For 7 crystals that contain rhodium I computed the density and density of states near the Fermi level with PBEsol. The calculations were carried out in Quantum ESPRESSO, and the table summarizes the results.

| crystal | structure | density (g/cm³) | DOS within 0.2 eV of the Fermi level (states/eV per atom) |
|---|---|---|---|
| LaRh2B2C | I4/mmm | 8.24 | 0.37 |
| AlCu6Rh | P-6m2 | 8.88 | 0.37 |
| TiTaAlRh | P4mm | 9.59 | 0.63 |
| CuRh2Sn | Heusler | 11.21 | 0.39 |
| CoRhRu | I4mm | 11.73 | 1.28 |
| TaRh6W | P4/mmm | 14.49 | 0.56 |
| Rh2W2C | R-3m | 15.16 | 0.78 |

Of the crystals in the table, Rh2W2C has the highest density, 15.16 g/cm³, and LaRh2B2C has the lowest, 8.24 g/cm³. On the whole, the density rises with the density of states near the Fermi level: where the density of states near the Fermi level is higher, the density is mostly higher too. An exception is TiTaAlRh: its density of states near the Fermi level of 0.63 states/eV per atom is higher than that of CuRh2Sn (0.39 states/eV per atom), but its density is lower, 9.59 g/cm³ compared with 11.21 g/cm³.